Crystals that contain zirconium: minimum direct gap, effective hole mass and formation energy

Using VASP and PBE, I worked out the minimum direct gap, effective hole mass and formation energy of 9 crystals that contain zirconium. The results are gathered in the table. The mean atomic mass is not a result of the calculations. I read it off the formula.

```
crystal     structure  minimum direct gap (eV)  hole mass (mₑ)  formation energy (eV/atom)  mean atomic mass (u)
ZrTi2SnO8        Imm2                     1.79            2.11                       -2.75                    36
Zr2HfGe3O9      P-3m1                     2.02            1.84                       -2.23                    48
Zr3HfO8            P1                     3.73            1.89                       -3.49                    48
ZrGeTe4        Cmc2_1                     0.54            0.43                       -0.52                   112
Zr2TiO6         P-3m1                     2.01            0.72                       -3.17                    36
ZrSi2C3        P6_3mc                     0.67            0.31                       -0.06                    31
Zr2SiN4            Cc                     2.18            2.83                       -1.28                    38
RbLaZrHfO6         Cm                     3.54            1.41                       -3.24                    59
ZrHfSe4        I4_1/a                     0.74            0.34                       -1.06                    98
```

I see a general tendency for the minimum direct gap to be larger when the effective hole mass is larger. It is a tendency, not a law. The tendency does not hold for ZrTi2SnO8 compared with RbLaZrHfO6. Although the effective hole mass of ZrTi2SnO8 is larger (2.11 mₑ against 1.41 mₑ), its minimum direct gap, 1.79 eV, is smaller than the 3.54 eV of RbLaZrHfO6. If I sort the table by effective hole mass, Zr2SiN4 comes out on top at 2.83 mₑ and ZrSi2C3 at the bottom at 0.31 mₑ.